### Computed mean nearest-neighbour distance and effective hole mass for a set of crystals of space group Pm that contain selenium

Using VASP at the r2SCAN+rVV10 level, we have calculated the mean nearest-neighbour distance and effective hole mass of 7 crystals of space group Pm that contain selenium. The results are collected in the table below.

| crystal | mean nearest-neighbour distance (Å) | hole mass (mₑ) |
|---|---|---|
| Pb4TeSeS2 | 2.933 | 0.203 |
| Sn4Te2SeS | 2.802 | 0.192 |
| GeSn3Se4 | 2.683 | 0.290 |
| WMo3Te5Se3 | 2.614 | 1.443 |
| Ge3PbSe4 | 2.585 | 0.464 |
| Ge8Te3Se4S | 2.562 | 0.424 |
| W4TeSe4S3 | 2.475 | 0.875 |

In broad terms, the mean nearest-neighbour distance tends to be smaller where the effective hole mass is larger. WMo3Te5Se3 and Ge8Te3Se4S run counter to this tendency. The effective hole mass of WMo3Te5Se3 (1.443 mₑ) exceeds that of Ge8Te3Se4S (0.424 mₑ), whereas the mean nearest-neighbour distance of WMo3Te5Se3 (2.614 Å) is larger than that of Ge8Te3Se4S (2.562 Å).